The workflow computed densities for 11 crystals of two elements. It used r2SCAN as the method and the unnamed code as the program. The results are collected in the following table. The mean atomic mass is not a calculated result. It follows directly from the chemical formula.

```
crystal    structure  mean atomic mass (u)  density (g/cm³)
V3Au      Cu3Au type                 87.45             10.0
Ni2Ge       P6_3/mmc                 63.34              9.1
Nb3Sn          Fm-3m                 99.36              8.8
FeGe2         I4/mcm                 67.03              7.7
Zr2O        P4_2/nmc                 66.15              5.9
InP        NiAs type                 72.90              5.7
FeP        rock salt                 43.41              5.2
MgTe       rock salt                 75.95              4.8
AlNi     zinc blende                 42.84              3.8
Si3Ge            R3m                 39.22              3.1
KCl           P6/mmm                 37.27              1.8
```

Of all crystals in the table, V3Au has the highest density, with 10.0 g/cm³. KCl has the lowest, with 1.8 g/cm³. Sorting by mean atomic mass gives a rough picture of the density. Crystals with a higher mean atomic mass mostly also have a higher density. The tendency does not hold for every pair. For MgTe, the mean atomic mass is higher than for Ni2Ge (75.95 u and 63.34 u), but the density is lower (4.8 g/cm³ and 9.1 g/cm³). More room per atom explains why MgTe is less dense than Ni2Ge. The volume per atom is 26.3 Å³ for MgTe and 11.5 Å³ for Ni2Ge. This outweighs the heavier atoms of MgTe.